### Degree of spin polarisation near the Fermi level and maximum atomic spin moment of crystals that contain niobium

What follows are the calculated degree of spin polarisation near the Fermi level and maximum atomic spin moment of 6 crystals that contain niobium. The method was PBEsol, and the program was CP2K 2026.2. These calculations start from structures relaxed with PBE. The mean atomic mass comes from the formula alone, not from the calculations.

```
crystal,structure,mean atomic mass (u),degree of spin polarisation (%),max. spin moment of an atom (μB)
NbMnN,I-4m2,53.95,30.4,3.106
Nb4CrCN4,R3m,49.17,6.1,2.678
Nb3Cr2N5,C2/m,45.27,22.5,2.732
Li2NbOsO6,R3,39.30,45.1,1.406
NbVO4,Cmmm,34.64,84.5,1.800
TiNbO4,I-4m2,34.13,71.5,0.529
```

NbMnN has the largest maximum atomic spin moment in the table. The smallest belongs to TiNbO4. Look down the table, and a pattern appears. A larger maximum atomic spin moment generally goes with a higher mean atomic mass. Nb3Cr2N5 and Nb4CrCN4 go against this tendency. Nb3Cr2N5 has the larger maximum atomic spin moment, 2.732 μB against 2.678 μB. Yet its mean atomic mass is lower, 45.27 u against 49.17 u.